### Crystals of space group Pm that contain nitrogen: calculated minimum direct gaps

This screening covered 12 crystals of space group Pm that contain nitrogen. Their minimum direct gaps were computed with PBE in GPAW and are collected in the table. The mean atomic mass is not a calculated result. It follows directly from the chemical formula.

| crystal | mean atomic mass (u) | minimum direct gap (eV) |
|---|---|---|
| V3Bi3N8 | 64 | 0.8 |
| Y4Sc2InBN8 | 43 | 1.1 |
| Si2Ge3PbN8 | 42 | 1.2 |
| HfGe2N4 | 54 | 1.2 |
| V3In3N8 | 44 | 1.4 |
| HfGe5N8 | 47 | 1.5 |
| HfSiGe3SnN8 | 47 | 1.5 |
| Si5PbN8 | 33 | 1.7 |
| Hf3Si3N8 | 52 | 2.2 |
| HfSi2Ge3N8 | 40 | 2.3 |
| HfSi5N8 | 31 | 3.0 |
| Al3BN4 | 18 | 4.2 |

There is a general trend for the mean atomic mass to fall as the minimum direct gap rises, although it does not hold for every crystal. Compare Hf3Si3N8 and Si2Ge3PbN8. The minimum direct gap of Hf3Si3N8 (2.2 eV) is larger than that of Si2Ge3PbN8 (1.2 eV), but the mean atomic mass of Hf3Si3N8 (52 u) is higher than that of Si2Ge3PbN8 (42 u). At the two ends of the minimum direct gap range stand Al3BN4, at the top with 4.2 eV, and V3Bi3N8, at the bottom with 0.8 eV.